A table of bulk modulus and longitudinal speed of sound for crystals that contain tantalum

The following table gives 15 crystals that contain tantalum together with their bulk modulus and longitudinal speed of sound, as obtained from PBEsol calculations run in the unnamed code.

| crystal | bulk modulus (GPa) | longitudinal speed of sound (km/s) |
|---|---|---|
| Ta2NbVC4 (P4/mmm) | 329.77 | 7.5 |
| Ta3VC4 (Pm-3m) | 335.77 | 7.0 |
| Ta3NbC4 (Cmmm) | 338.71 | 7.0 |
| LaTaSi2O8 (I-4m2) | 193.94 | 7.0 |
| Ta3WN4 (P-6m2) | 373.76 | 6.6 |
| TaSi2 (P6_422) | 197.33 | 6.6 |
| TaCo2N3 (C2/m) | 316.98 | 6.4 |
| K2TaBiO6 (P4/mmm) | 130.05 | 6.2 |
| La2TaN3O (Immm) | 191.11 | 6.2 |
| Sr3TaAl3Si2O14 (P321) | 103.35 | 6.1 |
| TaPd3 (I4/mmm) | 239.90 | 5.2 |
| TaNbAl10Pt4 (Cmmm) | 149.26 | 5.1 |
| LuTaO4 (Pmn2_1) | 108.44 | 5.0 |
| TaAg2Pt2 (Cm) | 207.63 | 4.4 |
| SrTaNiAs2 (I-4m2) | 79.56 | 3.8 |

The bulk modulus follows the longitudinal speed of sound fairly well here. In most pairs of crystals, the one with the higher longitudinal speed of sound also has the higher bulk modulus. Look at K2TaBiO6 and TaAg2Pt2 to see that the rule is not strict: K2TaBiO6 has a higher longitudinal speed of sound (6.2 km/s against 4.4 km/s), but a lower bulk modulus (130.05 GPa against 207.63 GPa).